# Mean nearest-neighbour distance and density of states near the Fermi level of crystals that contain tungsten

We collect here the mean nearest-neighbour distance and density of states near the Fermi level of 11 crystals that contain tungsten. Each value was computed with PBEsol using GPAW.

```
crystal   structure  mean nearest-neighbour distance (Å)  DOS within 0.2 eV of the Fermi level (states/eV per atom)
TiWO5          Amm2                               1.8759                                                       0.09
IrWO5          Amm2                               1.8849                                                       0.24
Ta4WC5         Immm                               2.2049                                                       0.37
WMo3N4         C2/m                               2.1546                                                       0.44
WSbAs3         R-3c                               2.5516                                                       0.48
TaW3          Pm-3n                               2.6179                                                       0.66
TaW          P4/mmm                               2.6934                                                       0.71
Al4Cu2W3       C222                               2.5902                                                       0.75
Zr2W           Cmmm                               2.8057                                                       1.33
TiAlW2      Heusler                               2.7071                                                       1.49
Cs2TlWF6      Fm-3m                               2.3521                                                       1.61
```

- Of the crystals listed, Zr2W has the largest mean nearest-neighbour distance, at 2.8057 Å. The smallest mean nearest-neighbour distance belongs to TiWO5, at 1.8759 Å.
- Where the density of states near the Fermi level is higher, the mean nearest-neighbour distance is usually larger as well.
- One exception concerns Cs2TlWF6 and TaW. Of the two, Cs2TlWF6 has the higher density of states near the Fermi level, at 1.61 states/eV per atom compared with 0.71 states/eV per atom. Its mean nearest-neighbour distance of 2.3521 Å is nevertheless smaller than the 2.6934 Å found for TaW.